### Calculated longitudinal speed of sound, Young's modulus and elastic constant C44 for crystals that contain cobalt

The table holds calculated longitudinal speed of sound, Young's modulus and elastic constant C44. It covers 11 crystals that contain cobalt. The calculations used EAM in LAMMPS.

| crystal | longitudinal speed of sound (km/s) | Young's modulus (GPa) | C44 (GPa) |
|---|---|---|---|
| TiTaCo (P3m1) | 4.2 | 84.9 | 34 |
| CoAg3 (P-6m2) | 4.2 | 111.5 | 34 |
| Co5CuAg2 (P3m1) | 4.7 | 120.6 | 37 |
| Co2AgPd (P-6m2) | 4.8 | 137.3 | 42 |
| CoNiCu2 (P3m1) | 5.0 | 158.8 | 45 |
| Ta2Co (I4/mcm) | 3.9 | 134.0 | 53 |
| Fe2Co7Pt (P3m1) | 4.9 | 141.7 | 57 |
| CoCu5 (P4/mmm) | 4.8 | 137.7 | 79 |
| CoCu2Pt (P4mm) | 4.1 | 136.8 | 84 |
| CoNiPt2 (I-4m2) | 4.3 | 164.6 | 87 |
| CoNiCu2 (P4mm) | 5.0 | 166.3 | 93 |

As a rule, the longitudinal speed of sound is higher where the Young's modulus is higher. The rule is not strict. Compare Ta2Co and TiTaCo. The Young's modulus of Ta2Co is higher: 134.0 GPa against 84.9 GPa. But its longitudinal speed of sound is lower: 3.9 km/s against 4.2 km/s.